**Volumes per atom of crystals that contain arsenic**

9 crystals that contain arsenic with their volumes per atom, calculated with PBE in the unnamed plane-wave code. Mean atomic mass follows from the formula, not from the calculations.

| crystal | mean atomic mass (u) | volume per atom (Å³) |
|---|---|---|
| InAs (wurtzite) | 95 | 29.6 |
| In5Sb3As2 (P2/m) | 109 | 27.0 |
| Al3InAs4 (P-4m2) | 62 | 24.9 |
| GaAs2 (I4/mmm) | 73 | 24.2 |
| Ga3AlAs4 (P-4m2) | 67 | 23.7 |
| PtAs (Fd-3m) | 135 | 17.0 |
| Si5As3 (Im-3m) | 46 | 16.5 |
| AsP2 (cubic Laves) | 46 | 16.2 |
| B2AsH2 (P6/mmm) | 20 | 9.6 |

Volume per atom ranges from 9.6 Å³ for B2AsH2 to 29.6 Å³ for InAs. On the whole, the larger the volume per atom, the higher the mean atomic mass. Al3InAs4 and PtAs go against this. Al3InAs4 has the larger volume per atom (24.9 Å³ against 17.0 Å³) but a lower mean atomic mass (62 u against 135 u). The 3 crystals that contain indium have a mean volume per atom of 27.2 Å³, the others 17.9 Å³.